For 13 crystals of space group I-4m2, the longitudinal speed of sound, elastic constant C13, Poisson's ratio and maximum zone-centre phonon frequency without LO shift were calculated with PBE using Quantum ESPRESSO. The values are given below.

| crystal | longitudinal speed of sound (km/s) | C13 (GPa) | Poisson's ratio | max. phonon at Γ, no LO shift (cm⁻¹) |
|---|---|---|---|---|
| In3As2P | 4.14 | 40 | 0.28 | 284 |
| In3SbP2 | 4.11 | 39 | 0.29 | 289 |
| AlIn2As2P | 4.69 | 44 | 0.27 | 346 |
| Al2GaSbAs2 | 4.97 | 41 | 0.25 | 356 |
| AlGa2As2P | 5.45 | 48 | 0.24 | 378 |
| Al2GaAs2P | 5.84 | 50 | 0.25 | 405 |
| Al3As2P | 6.33 | 53 | 0.26 | 416 |
| AlGa2P3 | 6.50 | 55 | 0.24 | 435 |
| Al3P2N | 8.32 | 80 | 0.27 | 527 |
| ScTaO4 | 6.35 | 117 | 0.35 | 659 |
| Si4SnC5 | 9.73 | 119 | 0.18 | 864 |
| HfSi2SnO8 | 7.29 | 137 | 0.30 | 967 |
| B3PN2 | 13.45 | 131 | 0.14 | 1021 |

In terms of elastic constant C13, HfSi2SnO8 comes out on top with 137 GPa, and In3SbP2 at the bottom with 39 GPa. A higher elastic constant C13 mostly goes together with a higher maximum zone-centre phonon frequency without LO shift in this table. Exceptions exist, such as In3As2P compared with In3SbP2. The elastic constant C13 of In3As2P (40 GPa) is higher than that of In3SbP2 (39 GPa), but its maximum zone-centre phonon frequency without LO shift (284 cm⁻¹) is lower than 289 cm⁻¹. When only the 6 crystals that contain arsenic are considered, the mean elastic constant C13 is 46 GPa. The rest average 97 GPa.